We calculated the elastic constant C12, Young's modulus and volume per atom of 9 crystals of space group P4/nmm with PBEsol in VASP 6.6.1. The table collects the results.

| crystal | C12 (GPa) | Young's modulus (GPa) | volume per atom (Å³) |
|---|---|---|---|
| KLiTe | 8.3 | 31.74 | 29.1 |
| KLiSe | 10.2 | 40.37 | 23.8 |
| KLiS | 12.2 | 47.53 | 21.0 |
| LuBrO | 36.5 | 54.64 | 19.4 |
| PbHCl | 41.3 | 57.68 | 18.5 |
| MgAgP | 45.2 | 96.12 | 17.3 |
| ZrSiTe | 54.1 | 133.07 | 20.8 |
| HfGeTe | 75.6 | 167.03 | 20.7 |
| TiAu | 140.5 | 187.40 | 16.4 |

Of all entries, TiAu has the highest elastic constant C12 and KLiTe the lowest elastic constant C12, with 140.5 GPa and 8.3 GPa. Every crystal holds the same position when sorted by Young's modulus as when sorted by elastic constant C12. For KLiS 12.2 GPa, KLiSe 10.2 GPa, KLiTe 8.3 GPa, where only one element changes down a group, each step decreases the elastic constant C12. Averaged over the 3 crystals that contain lithium, the elastic constant C12 is 10.2 GPa. The remaining crystals average 65.5 GPa.